### Computed Debye temperature, Poisson's ratio and Young's modulus of crystals of three elements

We calculate the Debye temperature, Poisson's ratio and Young's modulus of 7 crystals of three elements with MACE-MPA-0, using MACE, and collect the results in the table below.

```
crystal           elastic Debye temperature (K)  Poisson's ratio  Young's modulus (GPa)
VFeB (P-62m)                                681           0.2486                    329
TaNb4N5 (Amm2)                              645           0.3117                    459
Mg2ZrO4 (spinel)                            527           0.3217                    140
TaVO4 (P2_1)                                491           0.3123                    212
Mg3B2S6 (Pnnm)                              426           0.3036                     70
Pt4Si3Ge (Pm)                               296           0.3498                    165
MnZnTe2 (C2/m)                              221           0.2928                     62
```

The Young's modulus is highest for TaNb4N5, at 459 GPa, and lowest for MnZnTe2, at 62 GPa. Sorting by Debye temperature, we find that the Young's modulus mostly rises along with it. VFeB departs from this tendency. Its Debye temperature is higher than that of TaNb4N5 (681 K against 645 K), but its Young's modulus is lower (329 GPa against 459 GPa).